Below are the elastic constant C13, elastic constant C44 and volume per atom of 9 crystals of space group P6_3/mmc that contain nitrogen. The values come from PBEsol calculations done in the unnamed code, not from measurement.

| crystal | C13 (GPa) | C44 (GPa) | volume per atom (Å³) |
|---|---|---|---|
| ScTi2N | 55.49 | 47.1 | 14.620 |
| CaCuN | 53.97 | 53.1 | 13.014 |
| Hf2SN2 | 106.25 | 85.0 | 13.928 |
| Ti3InN2 | 113.19 | 119.4 | 12.414 |
| Hf2AlN | 102.41 | 130.0 | 15.415 |
| Ti3GaN2 | 129.41 | 142.3 | 11.541 |
| Ti3AlN2 | 116.39 | 145.3 | 11.665 |
| YNbN2 | 137.33 | 177.5 | 11.895 |
| TaMoN2 | 200.92 | 286.3 | 10.229 |

At the top of the range in volume per atom sits Hf2AlN with 15.415 Å³, and at the bottom TaMoN2 with 10.229 Å³. In most cases, the crystal with the larger volume per atom has the lower elastic constant C13. An example that does not fit is Hf2AlN, whose volume per atom (15.415 Å³) is larger than that of CaCuN (13.014 Å³), although its elastic constant C13 (102.41 GPa) is higher than that of CaCuN (53.97 GPa). The series Ti3AlN2 11.665 Å³, Ti3GaN2 11.541 Å³, Ti3InN2 12.414 Å³ replaces one element by the next member of its group, and the volume per atom goes up and down along the way.